**Crystals of space group Fmm2 that contain arsenic, with lattice parameter b, volume per atom and band gap**

Each of the 7 crystals of space group Fmm2 that contain arsenic in this table has its lattice parameter b, volume per atom and band gap given, calculated with PBEsol in the unnamed plane-wave code.

| crystal | b (Å) | volume per atom (Å³) | band gap (eV) |
|---|---|---|---|
| AlB3As2P2 | 6.954 | 14.57 | 0.5 |
| Al3BAs2P2 | 7.596 | 19.02 | 0.8 |
| AlGaIn2As2N2 | 7.870 | 18.30 | 0.0 |
| Al6Ag2AsP3Te4 | 8.134 | 25.13 | 0.5 |
| AlGaIn2As2P2 | 8.165 | 23.96 | 0.7 |
| Al6Ag2As3PTe4 | 8.223 | 25.83 | 0.7 |
| AlGaIn2Sb2As2 | 8.654 | 28.39 | 0.0 |

The lattice parameter b ranges from 6.954 Å for AlB3As2P2 up to 8.654 Å for AlGaIn2Sb2As2. Crystals with a larger volume per atom mostly have a larger lattice parameter b too. Al3BAs2P2 and AlGaIn2As2N2 go against this. Al3BAs2P2 has the larger volume per atom, 19.02 Å³ to 18.30 Å³, while its lattice parameter b of 7.596 Å is smaller than the 7.870 Å of AlGaIn2As2N2. Averaged over the 3 crystals that contain indium, the lattice parameter b is 8.230 Å. Over the remaining ones it is 7.727 Å. PBEsol usually gives band gaps smaller than the measured values.